# Results for crystals of space group P2/m that contain oxygen: bulk modulus, electronic permittivity and Young's modulus

Below are the bulk modulus, electronic permittivity and Young's modulus of 10 crystals of space group P2/m that contain oxygen. They were calculated with VASP, using PBEsol.

```
crystal,bulk modulus (GPa),electronic relative permittivity,Young's modulus (GPa)
Si3GeO8,277.41,3.7,458.76
Mg4GeSnO8,143.09,3.5,224.64
Mg4ZnCdO6,159.43,3.9,218.92
Li2GaInO4,116.07,4.0,159.79
Mg4TiSnO8,145.50,4.0,224.62
AlGaCu2O4,174.35,5.8,186.90
ScAlCu2O4,162.17,6.0,161.08
Hf2SiGeO8,240.93,4.5,318.62
ZrSi2GeO8,253.99,4.4,366.39
Mg4ZrSnO8,141.12,3.7,203.70
```

The highest bulk modulus was found for Si3GeO8, at 277.41 GPa. The lowest bulk modulus belonged to Li2GaInO4, at 116.07 GPa. As a tendency, the bulk modulus was higher for crystals with a higher Young's modulus. Mg4GeSnO8 and AlGaCu2O4 did not follow this tendency. Mg4GeSnO8 had the higher Young's modulus of the two (224.64 GPa against 186.90 GPa), but its bulk modulus of 143.09 GPa was lower than the 174.35 GPa of AlGaCu2O4. The 3 crystals that contain silicon had a mean bulk modulus of 257.44 GPa, the others one of 148.82 GPa.